Table of mean nearest-neighbour distances for crystals that contain platinum

The table below lists the mean nearest-neighbour distances of 13 crystals that contain platinum, calculated with HSEsol+SOC in the unnamed code. Unlike the other columns, the mean atomic mass is derived from the formula rather than from the calculations.

```
crystal              mean nearest-neighbour distance (Å)  mean atomic mass (u)
InPt7 (Fm-3m)                                      2.782                   185
AgPt (P4/nmm)                                      2.760                   151
AgPt (P4/mmm)                                      2.742                   151
VPt2 (Immm)                                        2.660                   147
VPdPt (Pmmm)                                       2.650                   117
VPdPt (Pmmn)                                       2.634                   117
AlPt3 (I4/mcm)                                     2.629                   153
Ta2Al3Pt (P6_3/mmc)                                2.612                   106
Al2CuPt3 (P4/mmm)                                  2.590                   117
TiPtSiGe (Pmn2_1)                                  2.500                    86
PdPtSiGe (Pmn2_1)                                  2.428                   101
NiPtSiGe (Pmn2_1)                                  2.347                    89
CoPtSiGe (Pmn2_1)                                  2.317                    89
```

Among these crystals, InPt7 shows the largest mean nearest-neighbour distance (2.782 Å), while CoPtSiGe shows the smallest (2.317 Å). There is a general tendency for the mean nearest-neighbour distance to be larger when the mean atomic mass is higher. Against this tendency, the mean nearest-neighbour distance of AlPt3 is smaller than that of VPt2, 2.629 Å as opposed to 2.660 Å, even though AlPt3 has the higher mean atomic mass of the two (153 u as opposed to 147 u).